## Crystals that contain copper: electron mean free path at 300 K, formation energy and basal-plane phonon-limited resistivity at 300 K

Listed: electron mean free path at 300 K, formation energy and basal-plane phonon-limited resistivity at 300 K of 7 crystals that contain copper. All values were calculated with r2SCAN in the unnamed plane-wave code.

| crystal | structure | electron mean free path at 300 K (nm) | formation energy (eV/atom) | basal-plane phonon-limited resistivity at 300 K (μΩ cm) |
|---|---|---|---|---|
| SrCuPdGe2 | I-4m2 | 5.8 | -0.556 | 28 |
| Cu3Ge | P6_3/mmc | 13.0 | 0.020 | 8 |
| TaAl2Cu | P4/mmm | 22.5 | -0.289 | 8 |
| In4CuAu | P4/mmm | 16.7 | -0.190 | 7 |
| Al2Cu3Ag | P3m1 | 15.5 | -0.021 | 7 |
| Al3CuRu2 | P4/mmm | 18.7 | -0.638 | 6 |
| Cu3Pt | I4/mmm | 36.0 | -0.144 | 3 |

Cu3Ge has the highest formation energy (0.020 eV/atom) and Al3CuRu2 the lowest formation energy (-0.638 eV/atom). The electron mean free path at 300 K is of no clear help in judging the formation energy for these crystals.